Calculated minimum direct gap, ionisation energy and mean nearest-neighbour distance for films that contain oxygen

This table holds calculated values of minimum direct gap, ionisation energy and mean nearest-neighbour distance for 7 films that contain oxygen. The calculations used PBE and were run in GPAW 26.7.0.

```
crystal         crystal structure    film  minimum direct gap (eV)  ionisation energy (eV)  mean nearest-neighbour distance (Å)
Ba2SO(11-20)                 P3m1   4.6 Å                     2.16                   3.783                                2.577
Sr2ZrHfO6(001)             P2_1/c   8.8 Å                     3.56                   5.733                                2.122
HfSiO4(001)                P2_1/c   5.0 Å                     3.33                   6.094                                1.782
MgSiO3(11-20)                 R3c   9.8 Å                     3.37                   6.491                                1.752
Si2N2O(010)                Cmc2_1   8.3 Å                     3.01                   6.552                                1.663
ZrHf3O8(010)                 Cmmm  10.4 Å                     2.84                   6.942                                2.036
CdSO4(100)                 Pmn2_1   6.6 Å                     3.14                   7.620                                1.618
```

In most pairs of crystals, the one with the higher ionisation energy has the smaller mean nearest-neighbour distance. Compare ZrHf3O8(010) and MgSiO3(11-20): the ionisation energy is 6.942 eV for ZrHf3O8(010) and 6.491 eV for MgSiO3(11-20), while the mean nearest-neighbour distance is 2.036 Å and 1.752 Å. Against the tendency, the mean nearest-neighbour distance of ZrHf3O8(010) is larger. At the top of the ionisation energy range stands CdSO4(100) with 7.620 eV. At the bottom stands Ba2SO(11-20) with 3.783 eV.